### Calculated Young's modulus, elastic constant C33 and elastic constant C13 for crystals that contain arsenic

Listed are 16 crystals that contain arsenic with their Young's modulus, elastic constant C33 and elastic constant C13, all calculated with MACE-MPA-0 as implemented in MACE 0.3.16.

| crystal | Young's modulus (GPa) | C33 (GPa) | C13 (GPa) |
|---|---|---|---|
| WAs2 (I4/mmm) | 83 | 135.7 | 119 |
| Mn3Co3AsP2 (P-62m) | 179 | 179.0 | 98 |
| Hf2InFe4As (R-3m) | 146 | 249.1 | 81 |
| Ga3AsP2 (I-4m2) | 106 | 116.7 | 58 |
| AlAs (wurtzite) | 91 | 161.3 | 53 |
| CaNbAsO6 (P312) | 122 | 119.7 | 50 |
| GaIn4As4P (I-4m2) | 62 | 75.4 | 48 |
| In5As4P (I-4m2) | 59 | 72.6 | 47 |
| Ga8As4P3N (R3m) | 94 | 138.9 | 42 |
| In3AsP2 (P3m1) | 67 | 110.8 | 39 |
| CsAsO2 (P6_3/mmc) | 93 | 128.6 | 36 |
| SrCd2As2 (P-3m1) | 65 | 70.2 | 28 |
| RbMg2AsSe (I-4m2) | 18 | 56.1 | 18 |
| Al4As3PO16 (I-4) | 45 | 52.0 | 16 |
| Na4ZnAsP (R3m) | 34 | 58.9 | 14 |
| KSr2AsCl2 (P-6m2) | 29 | 44.3 | 6 |

The Young's moduli span 18 GPa (RbMg2AsSe) to 179 GPa (Mn3Co3AsP2). As a rule, though not strictly, elastic constants C33 and Young's moduli rise together in this table. AlAs and CaNbAsO6 go against this tendency: AlAs has the higher elastic constant C33 (161.3 GPa against 119.7 GPa), yet its Young's modulus is lower (91 GPa against 122 GPa).